The table lists the electron affinity, ionisation energy and minimum direct gap of 11 films with (100) faces. All values were calculated with PBE in VASP.

| crystal | crystal structure | film | electron affinity (eV) | ionisation energy (eV) | minimum direct gap (eV) |
|---|---|---|---|---|---|
| WO3(100) | P4/ncc | 13.4 Å | 7.6 | 8.6 | 1.1 |
| GeSnO4(100) | Cmmm | 16.3 Å | 7.3 | 7.8 | 0.6 |
| VAlO4(100) | I-4m2 | 5.5 Å | 6.6 | 7.4 | 0.8 |
| Mg3Br4F2(100) | I4/mmm | 11.8 Å | 3.8 | 7.3 | 3.4 |
| Cd4HgS5(100) | I-4m2 | 8.4 Å | 4.5 | 5.9 | 1.4 |
| Al2GaAs3(100) | – | 10 Å, As at the surface | 4.4 | 5.2 | 1.2 |
| InTe(100) | I4/mcm | 12.9 Å | 4.6 | 4.9 | 0.4 |
| BaSn2PbO6(100) | I-42m | 5.8 Å | 2.9 | 4.9 | 2.1 |
| In3SbAsP(100) | – | 9 Å, As at the surface | 4.1 | 4.7 | 0.6 |
| SiGe(100) | Pmma | 11.9 Å, H-capped | 3.5 | 4.5 | 1.1 |
| Na4ZrCO6(100) | C2 | 4.7 Å | 1.7 | 4.1 | 2.7 |

There is a positive tendency. Where the electron affinity is larger, the ionisation energy is mostly higher too. Compare InTe(100) and Mg3Br4F2(100). The electron affinity of InTe(100) is larger: 4.6 eV against 3.8 eV. But its ionisation energy is lower: 4.9 eV against 7.3 eV.